The table below lists density, density of states near the Fermi level and mean nearest-neighbour distance for 10 crystals of four elements. All values are calculated, using optB88-vdW in CP2K.

```
crystal,density (g/cm³),DOS within 0.2 eV of the Fermi level (states/eV per atom),mean nearest-neighbour distance (Å)
SnGeSiC (P3m1),4.985,0.04,2.12
ScInGe2Te5 (P3m1),5.648,0.41,2.89
Ti2TaVSi4 (Pmm2),6.173,0.62,2.57
GaTlTeS (Fmmm),6.440,0.24,2.90
ZrVCN (R3m),6.462,0.47,2.17
HfTi2CN2 (I4/mmm),8.214,0.39,2.13
TaWTe2Se2 (P-6m2),8.635,0.53,2.70
TaCr2WP4 (Amm2),8.790,0.43,2.39
TiAlCuW (F-43m),8.928,0.88,2.69
TiAlRuW (F-43m),9.986,1.15,2.69
```

There is no clear trend between mean nearest-neighbour distance and density of states near the Fermi level in these crystals. For mean nearest-neighbour distance, GaTlTeS is at the top with 2.90 Å. SnGeSiC is at the bottom with 2.12 Å. For TiAlRuW the mean nearest-neighbour distance is 2.69 Å, for TaWTe2Se2 it is 2.70 Å, so nearly the same. The density of states near the Fermi level is 1.15 states/eV per atom for TiAlRuW but 0.53 states/eV per atom for TaWTe2Se2.